This table holds the Fermi velocity and formation energy of 7 crystals of space group I4/mmm, calculated with PBEsol in VASP 6.6.1. Unlike the other columns, the mean atomic mass follows directly from the formula.

| crystal | mean Fermi velocity (×10⁵ m/s) | formation energy (eV/atom) | mean atomic mass (u) |
|---|---|---|---|
| Ga3Au | 12.56 | -0.033 | 101.53 |
| CdPb2 | 10.49 | 0.032 | 175.60 |
| Cu2Rh | 3.25 | 0.081 | 76.67 |
| Ti2In | 2.57 | -0.175 | 70.18 |
| AuPd3 | 2.52 | -0.046 | 129.06 |
| MnNi2 | 2.50 | 0.004 | 57.44 |
| FeNi3 | 2.44 | -0.064 | 57.98 |

I get the highest Fermi velocity for Ga3Au, at 12.56 ×10⁵ m/s, and the lowest Fermi velocity for FeNi3, at 2.44 ×10⁵ m/s. Sorting by Fermi velocity roughly sorts by mean atomic mass too, since higher Fermi velocities tend to come with higher mean atomic masses. One pair that does not fit is Cu2Rh (Fermi velocity 3.25 ×10⁵ m/s, mean atomic mass 76.67 u) and AuPd3 (Fermi velocity 2.52 ×10⁵ m/s, mean atomic mass 129.06 u). The Fermi velocity of Cu2Rh is higher, and still its mean atomic mass is lower. Similar Fermi velocity does not mean similar mean atomic mass here: AuPd3 (2.52 ×10⁵ m/s, 129.06 u) and MnNi2 (2.50 ×10⁵ m/s, 57.44 u).